Table of longitudinal speed of sound, elastic constant C13 and c-axis thermal expansion coefficient at 300 K for crystals that contain phosphorus

Calculations with PBEsol in VASP 6.6.1 gave the longitudinal speed of sound, elastic constant C13 and c-axis thermal expansion coefficient at 300 K of the 7 crystals that contain phosphorus listed here.

| crystal | longitudinal speed of sound (km/s) | C13 (GPa) | c-axis thermal expansion coefficient at 300 K (×10⁻⁶/K) |
|---|---|---|---|
| InBPN (P3m1) | 6.79 | 55.57 | 2.75 |
| GaBP2 (R3m) | 7.61 | 49.83 | 3.69 |
| GaTlAsP (R3m) | 4.04 | 32.41 | 6.73 |
| KZnP (P6_3/mmc) | 5.05 | 10.89 | 41.21 |
| LaPO4 (I4_1/amd) | 6.05 | 91.83 | 4.95 |
| GaInBP3 (P3m1) | 5.94 | 48.71 | 1.52 |
| K3Cu3P2 (R-3m) | 3.80 | 22.16 | 8.11 |

GaBP2 showed the highest longitudinal speed of sound in the table (7.61 km/s), while the lowest longitudinal speed of sound, 3.80 km/s, was found for K3Cu3P2. The table showed a tendency for crystals of higher longitudinal speed of sound to have a higher elastic constant C13. The tendency did not hold for GaBP2 and LaPO4. With a higher longitudinal speed of sound (7.61 km/s against 6.05 km/s), GaBP2 nevertheless had the lower elastic constant C13 of the two (49.83 GPa against 91.83 GPa). The longitudinal speed of sound was almost equal for LaPO4 (6.05 km/s) and GaInBP3 (5.94 km/s), whereas the elastic constant C13 was distinctly different (91.83 GPa and 48.71 GPa).